Point defects in crystals that contain titanium, calculated change in volume per atom and density of states near the Fermi level

The table below lists change in volume per atom and density of states near the Fermi level for 10 point defects in crystals that contain titanium, calculated with PBEsol in VASP 6.6.1.

```
crystal,crystal structure,defect,change in volume (%),DOS within 0.4 eV of the Fermi level (states/eV per atom)
TiTa4VC4,C2/m,25% Mo,-1.9,0.38
Ti3Al8Mo,Imm2,12.5% Ga,-0.6,0.55
TiCo2Sn,Heusler,12.5% Mo,0.3,0.75
TiNbGe2,Cmmm,12.5% Ta,0.4,0.56
Ti2CuS4,spinel,"Ga-doped, cell of 28 atoms",1.1,0.54
Ti4Ni4Si3Ge,Pm,12.5% Sc,1.5,0.59
TiZn2Pd,P4/mmm,6.25% In,1.6,0.75
TiAg,P4/nmm,12.5% In,1.6,0.60
Ti2AlCu,P4/mmm,12.5% Pb,1.7,1.00
TiMoC2,R-3m,"Pb-doped, cell of 28 atoms",3.5,0.33
```

Density of states near the Fermi level is highest for Ti2AlCu with 12.5% Pb (1.00 states/eV per atom) and lowest for Pb-doped TiMoC2 (0.33 states/eV per atom). In this table, change in volume per atom and density of states near the Fermi level show no clear relation.